# Results for crystals of space group P4/mmm: minimum direct gaps

This page gives calculated minimum direct gaps for 14 crystals of space group P4/mmm. The calculations were done in VASP 6.6.1 at the LAK level. The structures used here come from an earlier relaxation with r2SCAN. The mean atomic mass is simply derived from the formula, so it does not depend on the calculations.

| crystal | mean atomic mass (u) | minimum direct gap (eV) |
|---|---|---|
| TiPbSeO2 | 73.21 | 0.24 |
| TiPbSO2 | 63.83 | 0.62 |
| SrTiAl2O6 | 28.54 | 1.04 |
| Ba2ScNbO6 | 50.85 | 1.18 |
| ScNbPb2O6 | 64.83 | 1.97 |
| Sr2ScTaO6 | 49.71 | 2.07 |
| LaSc2BiO6 | 53.38 | 2.36 |
| Ca2ZrTiO6 | 31.52 | 2.60 |
| LaYSc2O6 | 41.37 | 3.08 |
| Na4SeS | 33.83 | 3.08 |
| Hf2SnPb3O9 | 82.75 | 3.24 |
| Sr2Zr3SnO9 | 47.44 | 3.41 |
| BaSrZr2O6 | 50.34 | 4.25 |
| Sr2HfSnO6 | 56.84 | 4.26 |

In terms of minimum direct gap, TiPbSeO2 sits at the low end with 0.24 eV and Sr2HfSnO6 at the high end with 4.26 eV. For these crystals, knowing the minimum direct gap tells you little about the mean atomic mass. If we split the table, the 4 crystals that contain titanium average 1.12 eV in minimum direct gap, and the remaining ones 2.89 eV.